**Crystals that contain indium compared by density and shear modulus**

We calculated the density and shear modulus of 10 crystals that contain indium with MACE-MPA-0, using MACE 0.3.16, and list them in the table. The column with the mean atomic mass comes from the formula of each crystal, not from the calculations.

| crystal | density (g/cm³) | shear modulus (GPa) | mean atomic mass (u) |
|---|---|---|---|
| InAs (rock salt) | 6.7 | 26.9 | 94.9 |
| Zr2InN3 (Immm) | 7.5 | 76.4 | 56.5 |
| Sc3Al2InN6 (C2/m) | 4.9 | 128.1 | 32.3 |
| Ga3In5Ni4 (P-43m) | 7.6 | 28.4 | 84.8 |
| Al3InS6 (R3) | 3.4 | 38.3 | 38.8 |
| Zr4Hf3In (Pmm2) | 9.2 | 38.8 | 126.9 |
| InCu2Sb (Pmma) | 7.8 | 23.2 | 90.9 |
| In4B2Sb3As3 (C2) | 5.7 | 18.9 | 89.2 |
| In3Au5Se4 (C2/m) | 8.2 | 5.2 | 137.1 |
| Ba3In2O6 (I4/mmm) | 6.1 | 34.6 | 67.1 |

- Crystals with a higher shear modulus tend to have a lower mean atomic mass.
- One exception is Zr4Hf3In, which has a higher shear modulus than Ga3In5Ni4 (38.8 GPa against 28.4 GPa) but a higher mean atomic mass (126.9 u against 84.8 u).
- Among these crystals, In3Au5Se4 has the lowest shear modulus, 5.2 GPa, and Sc3Al2InN6 the highest, 128.1 GPa.